# Crystals of space group I4/mmm: calculated density, basal-plane Drude plasma energy, lattice parameter c and volume per atom

Using the unnamed code at the r2SCAN+D3(BJ) level, we have calculated the density, basal-plane Drude plasma energy, lattice parameter c and volume per atom of 7 crystals of space group I4/mmm. The results are collected in the table below.

```
crystal  density (g/cm³)  basal-plane Drude plasma energy (eV)  c (Å)  volume per atom (Å³)
V2Ga               7.069                                  4.77   8.37                13.436
V2Al               5.186                                  4.88   8.64                13.754
Cu2AgAu           12.686                                  8.57   6.99                14.134
AgPd3             11.700                                  5.37   7.99                15.155
V2Sn               7.938                                  3.91   8.82                15.381
V2In               7.702                                  4.96   9.32                15.574
AgAu3             16.948                                  8.29   8.21                17.116
```

In broad terms, the density tends to be higher where the basal-plane Drude plasma energy is higher. One exception is V2Al relative to V2Sn. The basal-plane Drude plasma energy is 4.88 eV for V2Al and 3.91 eV for V2Sn, but the density of V2Al, 5.186 g/cm³, is lower than the 7.938 g/cm³ of V2Sn. Among the 4 crystals that contain vanadium, the mean basal-plane Drude plasma energy is 4.63 eV. The remaining crystals have a mean of 7.41 eV. The basal-plane Drude plasma energy is highest for Cu2AgAu, at 8.57 eV, and lowest for V2Sn, at 3.91 eV.